The table lists the Young's modulus and transverse speed of sound of 12 crystals of the Cu3Au type, calculated with r2SCAN in the unnamed plane-wave code.

| crystal | Young's modulus (GPa) | transverse speed of sound (km/s) |
|---|---|---|
| LiCd3 | 40.33 | 1.444 |
| CuAg3 | 107.85 | 1.992 |
| AlNi3 | 262.15 | 3.643 |
| YPb3 | 26.79 | 0.959 |
| RhRu3 | 528.55 | 4.163 |
| TaRh3 | 413.54 | 3.413 |
| Ti3Au | 66.03 | 1.665 |
| Cd3Cu | 44.18 | 1.317 |
| Cu3Ag | 131.42 | 2.257 |
| NbZn3 | 202.05 | 3.157 |
| AlCu3 | 141.27 | 2.650 |
| AgAu3 | 68.15 | 1.200 |

In general, the Young's modulus is higher where the transverse speed of sound is higher. Compared with AgAu3, LiCd3 has a higher transverse speed of sound (1.444 km/s against 1.200 km/s) and nevertheless a lower Young's modulus (40.33 GPa against 68.15 GPa).